Listed below are 14 sheets that contain tellurium together with their minimum direct gap, energy above the bulk and ionisation energy, as calculated in the unnamed plane-wave code at the r2SCAN+D3(BJ) level.

| crystal | form | minimum direct gap (eV) | energy above the bulk (J/m²) | ionisation energy (eV) |
|---|---|---|---|---|
| Sb2Te3 | 2 layers | 0.626 | 0.3 | 4.833 |
| Bi2Te3 | 2 layers | 0.889 | 0.3 | 5.288 |
| Bi2Sb4Te9 | single layer | 1.107 | 0.3 | 5.226 |
| GeSbTe3 | 2 layers | 0.949 | 0.3 | 4.876 |
| Bi5SbTe9 | single layer | 1.353 | 0.3 | 5.420 |
| SiSbTe3 | 2 layers | 1.252 | 0.3 | 4.915 |
| InGeTe3 | 2 layers | 1.147 | 0.3 | 5.507 |
| GeBiTe3 | 4 layers | 0.825 | 0.3 | 5.096 |
| YSiTe3 | 2 layers | 1.345 | 0.3 | 5.916 |
| SiTe2 | single layer | 1.740 | 0.3 | 5.339 |
| AlGaTe2 | 2 layers | 2.275 | 0.2 | 5.431 |
| GaTeCl | single layer | 2.896 | 0.2 | 6.835 |
| Al2GaTe3 | single layer | 2.016 | 0.2 | 5.171 |
| ThTe2I2 | 3 layers | 1.281 | 0.2 | 5.625 |

The largest minimum direct gap in the table belongs to GaTeCl, at 2.896 eV, and the smallest to Sb2Te3, at 0.626 eV. There is a tendency, rather than a strict rule, for a larger minimum direct gap to accompany a lower energy above the bulk.

One case running against this is SiTe2, whose minimum direct gap (1.740 eV) exceeds that of ThTe2I2 (1.281 eV) while its energy above the bulk (0.3 J/m²) is higher than that of ThTe2I2 (0.2 J/m²). Averaged over the 3 crystals that contain gallium, the minimum direct gap is 2.396 eV. For the remaining crystals it is 1.138 eV.